We calculated the Fermi velocity and volume per atom of 14 crystals of two elements with PBE, using VASP, and the results are collected in the following table.

```
crystal   structure  mean Fermi velocity (×10⁵ m/s)  volume per atom (Å³)
TiGa2        P6/mmm                             2.7                15.973
LaY       NiAs type                             2.7                34.972
PdPt           C2/m                             2.8                15.407
AgMo         P4/nmm                             3.9                17.125
TaIr3    Cu3Au type                             5.9                15.106
ScBi      rock salt                             6.0                27.449
OsO3      ReO3 type                             6.8                13.445
YS        rock salt                             8.6                21.112
HgPd         P4/mmm                             9.4                18.137
AlAg       I4_1/amd                            10.4                16.986
Cu2Au     CdI2 type                            10.7                14.364
InTl           R-3m                            11.3                29.289
SiPb          I-4m2                            11.4                24.653
AlSb           R-3m                            12.9                23.145
```

A comparison of the volume per atom with the Fermi velocity reveals no clear trend for the crystals listed. The volume per atom ranges from 13.445 Å³ for OsO3 to 34.972 Å³ for LaY.